The table below lists the maximum atomic spin moments of 9 crystals of space group P3 that contain oxygen, calculated with PBE+U in VASP 6.6.1. Keep in mind that the mean atomic mass is taken from the formula and is not an output of the calculations.

| crystal | mean atomic mass (u) | max. spin moment of an atom (μB) |
|---|---|---|
| Mn2Tl14O9 | 124.61 | 4.51 |
| Fe4GeO7 | 34.00 | 4.23 |
| La3Fe5SiO14 | 41.22 | 4.24 |
| La3Cr5SiO14 | 40.38 | 2.96 |
| Na11Li3Mn2O9 | 21.10 | 4.53 |
| LiLaV3O8 | 32.82 | 1.03 |
| Na13LiMn2O9 | 22.39 | 4.51 |
| Na11Fe2Ag3O9 | 33.29 | 4.17 |
| Li2CrI6O18 | 41.31 | 2.18 |

Set against the mean atomic mass, the maximum atomic spin moment of these crystals shows no evident trend.